### Computed density and mean nearest-neighbour distance for crystals that contain oxygen

For 12 crystals that contain oxygen, the density and mean nearest-neighbour distance were calculated with r2SCAN in the unnamed code and are given below.

\begin{tabular}{lrrr}
\hline
crystal & structure & density (g/cm³) & mean nearest-neighbour distance (Å) \\
\hline
Ba2ZrRuO6 & Fm-3m & 6.793 & 2.1918 \\
TlCuO2 & R-3m & 8.158 & 1.9287 \\
SrPb3O4 & Pm-3m & 9.136 & 2.5996 \\
In3O4 & Fd-3m & 6.824 & 2.1988 \\
Mg3Al2SnO8 & Cm & 4.168 & 1.9191 \\
Na12In2CuAgO8 & Amm2 & 3.148 & 2.1495 \\
Na2V2S3O3 & R3m & 3.318 & 2.1908 \\
Ta2Al3N3O4 & I-4m2 & 6.443 & 1.9705 \\
CoAgO2 & P6\_3/mmc & 7.592 & 1.9593 \\
PbTiO3 & R3m & 8.025 & 1.9843 \\
Zn3CdO4 & P3m1 & 6.036 & 1.9852 \\
AgNbO3 & C2/m & 5.145 & 1.9902 \\
\hline
\end{tabular}

SrPb3O4 marks the upper end of the mean nearest-neighbour distance range with 2.5996 Å, and Mg3Al2SnO8 the lower end with 1.9191 Å. There is no clear relation between mean nearest-neighbour distance and density in this table. With almost equal mean nearest-neighbour distances, 1.9287 Å and 1.9191 Å, TlCuO2 and Mg3Al2SnO8 still differ clearly in density: 8.158 g/cm³ against 4.168 g/cm³.